Table of elastic constant C11 and lattice parameter a for crystals of space group P-62m that contain phosphorus

This table covers 6 crystals of space group P-62m that contain phosphorus. For each crystal it gives the elastic constant C11 and lattice parameter a. The values come from calculations with PET-MAD-S 1.6, run in UPET 0.3.1.

| crystal | C11 (GPa) | a (Å) |
|---|---|---|
| NaScAg2P2 | 133.00 | 6.76 |
| Ca3Ag3AsP2 | 119.60 | 7.07 |
| Ca3Ag3SbP2 | 108.12 | 7.20 |
| TaP | 180.50 | 6.22 |
| Ca3Ag3As2P | 114.25 | 7.14 |
| Hf3P2S3 | 245.57 | 7.07 |

Crystals with a higher elastic constant C11 mostly have a smaller lattice parameter a. Hf3P2S3 and NaScAg2P2 go against this tendency. The elastic constant C11 of Hf3P2S3 is higher, at 245.57 GPa against 133.00 GPa. Yet its lattice parameter a is larger, at 7.07 Å against 6.76 Å.